## Results for crystals of space group P6_222: volume per atom and density

The volume per atom and density of 12 crystals of space group P6_222 were computed with LDA. VASP 6.6.1 was used for all runs, and the table shows the results.

```
crystal	volume per atom (Å³)	density (g/cm³)
SnO2	22.194	3.759
MoPb2	21.087	13.396
TiO2	19.342	2.285
MoSn2	18.772	9.830
Mg2Ni	16.002	3.712
NbSi2	14.220	5.803
TaSi2	14.153	9.273
SiO2	13.633	2.439
WSi2	13.185	10.076
MoSi2	13.103	6.426
VSi2	12.261	4.835
CrSi2	11.453	5.228
```

SnO2 has the largest volume per atom in the table, 22.194 Å³. CrSi2 has the smallest, 11.453 Å³. No clear link between the density and the volume per atom appears in these results. We compute density from two numbers: the mean atomic mass and the volume per atom. The mass in u divided by the volume in Å³, times 1.6605, gives g/cm³.

With LDA, volumes tend to be slightly too small. This makes the densities slightly too high.